This table covers 11 crystals that contain sodium. For each, the band gap, volume per atom and maximum zone-centre phonon frequency without LO shift were computed with LDA. The unnamed code was used.

```
crystal             band gap (eV)  volume per atom (Å³)  max. phonon at Γ, no LO shift (cm⁻¹)
CsNa4 (Immm)                0.000                  44.4                                 117.1
Na2MgCd (P6_3/mmc)          0.000                  25.8                                 204.8
Na2MgHg (P6_3/mmc)          0.000                  24.6                                 209.8
NaYAsBr (R3m)               1.894                  25.3                                 210.6
Na3ClO (Pm-3m)              2.192                  16.8                                 442.7
NaLaZr2O6 (Cm)              3.337                  13.5                                 778.5
NaIO4 (I4_1/a)              1.740                  12.8                                 824.9
NaTaNbCuO6 (R3)             0.868                  11.0                                 889.2
Na2TaNbO6 (P4/mmm)          1.705                  12.0                                 907.4
KNaTaNbO6 (R3)              2.268                  12.1                                 942.7
Na2PdC2 (P-3m1)             0.669                  17.0                                1878.3
```

The maximum zone-centre phonon frequency without LO shift and the volume per atom tend to move in opposite directions. A higher maximum zone-centre phonon frequency without LO shift is mostly found with a smaller volume per atom. Against this tendency, the volume per atom of Na2PdC2 (17.0 Å³) is larger than that of NaIO4 (12.8 Å³), although Na2PdC2 has a higher maximum zone-centre phonon frequency without LO shift (1878.3 cm⁻¹ against 824.9 cm⁻¹).